What follows are the calculated Fermi velocity, shear modulus, volume per atom and density of 15 crystals that contain gold. The method was r2SCAN, and the program was VASP.

```
crystal     structure  mean Fermi velocity (×10⁵ m/s)  shear modulus (GPa)  volume per atom (Å³)  density (g/cm³)
Au3Pt      Cu3Au type                            7.10                 19.6                16.960             19.2
NiAu3      Cu3Au type                            4.83                 20.7                15.815             17.1
LuAu        CsCl type                            7.73                 46.0                21.633             14.3
NiAu2Sn        P4/mmm                            5.66                 21.6                16.783             14.1
Au2Sn          I4/mmm                           11.21                 19.3                20.130             14.1
AuPd3      Cu3Au type                            3.08                 48.3                15.599             13.7
AuPd3            Cmmm                            2.76                 37.7                15.625             13.7
ThAu             Cmcm                            3.37                 23.8                26.095             13.6
LaAu3          P4/mmm                            7.05                 12.3                22.583             13.4
AuPb        NiAs type                           12.19                 16.3                25.550             13.1
Ni3Au      Cu3Au type                            2.57                 71.3                12.295             12.6
Cu3Au      Cu3Au type                            9.15                 54.8                13.064             12.3
Co3Au      Cu3Au type                            3.71                 86.9                12.672             12.2
AlAu             R-3m                           11.18                 20.3                16.775             11.1
In2Au    antifluorite                           11.89                 22.4                23.659             10.0
```

Of all the crystals here, Co3Au has the highest shear modulus, at 86.9 GPa. LaAu3 has the lowest, at 12.3 GPa. As a rule, the shear modulus is lower where the volume per atom is larger.

Compare LuAu with NiAu3. The volume per atom is 21.633 Å³ for LuAu and 15.815 Å³ for NiAu3. The shear modulus is 46.0 GPa for LuAu and 20.7 GPa for NiAu3. So LuAu has the larger volume per atom but the higher shear modulus. ThAu and Au3Pt also go against the trend. ThAu has the larger volume per atom, at 26.095 Å³ against 16.960 Å³. Yet its shear modulus of 23.8 GPa is higher than the 19.6 GPa of Au3Pt.